Change in volume per atom, density of states near the Fermi level and distance to the site's neighbours for a set of point defects in crystals that contain nitrogen

Below are the change in volume per atom, density of states near the Fermi level and distance to the site's neighbours of 9 point defects in crystals that contain nitrogen. All values come from r2SCAN calculations run in VASP.

```
crystal   crystal structure                      defect  change in volume (%)  DOS within 0.4 eV of the Fermi level (states/eV per atom)  mean distance to neighbours (Å)
Hf2CN                P4/mmm                       25% S                   5.7                                                       0.23                             2.45
Hf4CN3                 Cmmm  Mo-doped, cell of 32 atoms                  −0.7                                                       0.24                             2.30
Zr3HfCN3               I4mm                     8.33% O                   0.1                                                       0.25                             2.37
Zr3HfN4                Pmmm                    16.7% Bi                   4.9                                                       0.30                             2.42
ZrTiCN                  R3m   P-doped, cell of 28 atoms                   3.5                                                       0.30                             2.43
ZrWN2                 P-6m2                      25% Sn                   1.3                                                       0.38                             2.10
Ta2N                  P-31m                     16.7% O                   0.3                                                       0.41                             2.18
HfMoN2                P-6m2                     12.5% V                  −0.8                                                       0.42                             2.16
KN3                  I4/mcm                     4.17% O                   3.2                                                       1.42                             2.25
```

The largest change in volume per atom in the table belongs to Hf2CN with 25% S (5.7 %), and the smallest to HfMoN2 with 12.5% V (−0.8 %). The change in volume per atom and the distance to the site's neighbours mostly move together here. A crystal with a larger change in volume per atom usually also has a larger distance to the site's neighbours. One exception is ZrWN2 with 25% Sn compared with Mo-doped Hf4CN3: ZrWN2 with 25% Sn has the larger change in volume per atom of the two (1.3 % against −0.7 %), yet its distance to the site's neighbours is smaller (2.10 Å against 2.30 Å).